For 8 point defects in crystals that contain silicon, the distance to the site's neighbours and change in volume per atom given here come from MACE-MPA-0 calculations run in MACE 0.3.16.

\begin{tabular}{lrrrr}
\hline
crystal & crystal structure & defect & mean distance to neighbours (Å) & change in volume (\%) \\
\hline
ZnSiN2 & Pna2\_1 & 12.5\% Ga & 1.927 & 1.35 \\
MgSiN2 & P3m1 & Sb-doped, cell of 36 atoms & 1.966 & 4.96 \\
Si3N4 & I-43d & 12.5\% O & 1.846 & 0.95 \\
Si3PbC4 & P3m1 & Al-doped, cell of 32 atoms & 2.008 & 0.74 \\
SiGe & I-4m2 & 6.67\% As & 2.473 & -0.17 \\
Si4Ge3Sn & Pmm2 & 12.5\% P, +4.5\% biaxial strain in the (010) plane & 2.498 & -0.71 \\
Ni2SiO4 & spinel & Se-doped, cell of 28 atoms & 2.171 & 6.84 \\
Zr2HfTiSi4 & Pm & 25\% Nb & 2.717 & -1.67 \\
\hline
\end{tabular}

- As a rule, though not strictly, the distance to the site's neighbours falls as the change in volume per atom rises in this table.
- Se-doped Ni2SiO4 and Si3N4 with 12.5% O go against this tendency: Se-doped Ni2SiO4 has the larger change in volume per atom (6.84 % against 0.95 %), yet its distance to the site's neighbours is larger (2.171 Å against 1.846 Å).
- The distance to the site's neighbours of Zr2HfTiSi4 with 25% Nb, 2.717 Å, is the largest distance to the site's neighbours listed, while that of Si3N4 with 12.5% O, 1.846 Å, is the smallest distance to the site's neighbours.